For each of 10 crystals of three elements, the volume per atom, effective electron mass and band gap were calculated with rSCAN in VASP and entered in the table below.

<table>
<tr><th>crystal</th><th>structure</th><th>volume per atom (Å³)</th><th>electron mass (mₑ)</th><th>band gap (eV)</th></tr>
<tr><td>Si3GeO8</td><td>C2/m</td><td>8.1</td><td>0.5</td><td>4.8</td></tr>
<tr><td>SrGa2Se4</td><td>Cccm</td><td>27.2</td><td>0.4</td><td>2.2</td></tr>
<tr><td>MgSiN2</td><td>R3m</td><td>10.7</td><td>0.3</td><td>2.1</td></tr>
<tr><td>Al2SbAs</td><td>P-4m2</td><td>26.1</td><td>0.2</td><td>1.0</td></tr>
<tr><td>GeSn3O8</td><td>P2</td><td>11.1</td><td>0.2</td><td>2.0</td></tr>
<tr><td>SrIn2Se4</td><td>Cccm</td><td>29.8</td><td>0.2</td><td>2.2</td></tr>
<tr><td>SiGeO4</td><td>C2</td><td>15.5</td><td>0.6</td><td>4.6</td></tr>
<tr><td>TlPbI3</td><td>cubic perovskite</td><td>49.1</td><td>0.2</td><td>1.6</td></tr>
<tr><td>AlInO3</td><td>C2/m</td><td>10.8</td><td>0.3</td><td>2.9</td></tr>
<tr><td>Ba4CdO5</td><td>I4/m</td><td>19.4</td><td>0.4</td><td>2.6</td></tr>
</table>

Sorting the table by effective electron mass shows the band gap increasing for the most part. The tendency fails for SrGa2Se4 relative to AlInO3: the effective electron mass is larger for SrGa2Se4 (0.4 mₑ, as against 0.3 mₑ), whereas the band gap is smaller (2.2 eV, as against 2.9 eV).